### Crystals that contain titanium: density, band gap and volume per atom

In the following table I have gathered the density, band gap and volume per atom of 8 crystals that contain titanium, which were obtained from r2SCAN+D3(BJ) calculations carried out in the unnamed code.

| crystal | structure | density (g/cm³) | band gap (eV) | volume per atom (Å³) |
|---|---|---|---|---|
| BaTiO3 | P4mm | 6.048 | 2.24 | 12.80 |
| BaTiSe3 | P4mm | 5.471 | 0.00 | 25.62 |
| Ti4Te5S3 | Cm | 5.219 | 0.00 | 24.54 |
| TiMoSe2S2 | P3m1 | 5.115 | 0.00 | 19.80 |
| BaTiS3 | P4mm | 4.206 | 0.00 | 22.22 |
| Ti2Sn2SeS7 | P3m1 | 4.089 | 0.26 | 21.54 |
| CaTiO3 | I4/mcm | 4.079 | 2.78 | 11.07 |
| TiO2 | I4_1/amd | 3.909 | 2.52 | 11.31 |

The volume per atom ranges from 11.07 Å³ for CaTiO3, which has the smallest volume per atom, up to 25.62 Å³ for BaTiSe3, which has the largest volume per atom. There is a tendency in the table for a larger band gap to go together with a smaller volume per atom, even if not every crystal fits it.

Ti2Sn2SeS7 does not follow this trend, however: its band gap is larger than that of TiMoSe2S2 (0.26 eV against 0.00 eV), yet its volume per atom, 21.54 Å³, is larger than the 19.80 Å³ of TiMoSe2S2. The mean volume per atom of the other crystals is 22.74 Å³, while the 3 that contain oxygen reach a mean of 11.73 Å³. Moving down the group in BaTiO3 12.80 Å³, BaTiS3 22.22 Å³, BaTiSe3 25.62 Å³, where only one element is varied, the volume per atom becomes larger with each step.